Band gap and mean nearest-neighbour distance in a set of films that contain antimony

Below are 19 films that contain antimony. Their band gap and mean nearest-neighbour distance come from r2SCAN calculations carried out in the unnamed code.

| crystal | crystal structure | film | band gap (eV) | mean nearest-neighbour distance (Å) |
|---|---|---|---|---|
| NbSbO2(110) | – | 8 Å, Sb at the surface | 0.000 | 2.0571 |
| Ni2SbAs(11-20) | P-6m2 | 3.8 Å | 0.000 | 2.3466 |
| Al2SbP(11-20) | P3m1 | 6.1 Å | 0.837 | 2.4132 |
| AlIn2SbP2(100) | I4mm | 5.6 Å | 0.000 | 2.5288 |
| Ga3In3Sb2As4(010) | Cm | 19.2 Å | 0.548 | 2.5416 |
| Cu3Sb(100) | Pmmn | 6.4 Å | 0.000 | 2.5505 |
| AgSbSe(010) | Pnma | 8.6 Å | 0.000 | 2.5765 |
| RhSb2(001) | P2_1/c | 6.0 Å | 0.000 | 2.5802 |
| Li3Cu3Sb2(100) | – | 9 Å, Li at the surface | 0.000 | 2.5814 |
| In5Sb2P3(11-20) | R3m | 6.5 Å | 0.746 | 2.6253 |
| Cu3Ag3Sb2(100) | – | 9 Å, Ag at the surface | 0.000 | 2.6408 |
| AuSnSb(001) | P2_13 | 6.6 Å | 0.000 | 2.6438 |
| GaAlSb2(110) | I-42d | 8.7 Å | 0.940 | 2.6483 |
| Al4GaSb5(11-20) | R3m | 6.5 Å | 0.290 | 2.6581 |
| In3Sb2As(010) | Imm2 | 20.7 Å | 0.409 | 2.7120 |
| InAu3Sb2(110) | I4/mmm | 8.4 Å | 0.000 | 2.7680 |
| InBiSbAs(11-20) | R3m | 6.2 Å | 0.000 | 2.8132 |
| BiSb2I2Br(100) | P2_1 | 8.7 Å | 1.307 | 2.8204 |
| YScSb(100) | P4/nmm | 4.3 Å | 0.000 | 3.0385 |

Among these crystals, NbSbO2(110) has the smallest mean nearest-neighbour distance, 2.0571 Å, while that of YScSb(100) is largest, 3.0385 Å. Sorting the crystals by band gap gives no clear pattern in their mean nearest-neighbour distance.